# Calculated maximum atomic spin moments for crystals that contain vanadium

I ran 10 crystals that contain vanadium through GPAW at the LDA level. The table gives their maximum atomic spin moments. I didn't relax the structures with the method used here. They had been relaxed with PBE beforehand. I didn't calculate the mean atomic mass. It's taken from the formula of each crystal.

```
crystal,mean atomic mass (u),max. spin moment of an atom (μB)
YZr2V (P3m1),81,0.951
HfVNiSi2 (I-4m2),69,0.000
V6AuSi (Pm-3),66,0.000
Ta2NbV2CrC4 (Pm),66,0.000
VSe (NiAs type),65,1.748
Cs2VTlF6 (Fm-3m),64,1.786
V4Ni4Si3Pb (P-43m),61,1.043
V4Ni4Si3Sn (P-43m),53,0.960
VGe2B (R3m),52,2.039
NbVO4 (Imm2),35,1.474
```

If you sort by mean atomic mass, the maximum atomic spin moment mostly drops as you go. A higher mean atomic mass tends to mean a smaller maximum atomic spin moment. VSe and V4Ni4Si3Sn go against this. VSe has the higher mean atomic mass of the two (65 u against 53 u), but its maximum atomic spin moment is larger: 1.748 μB against 0.960 μB.

Keep in mind that some of these crystals exist only on paper. The calculations do not tell us whether all of them can be made.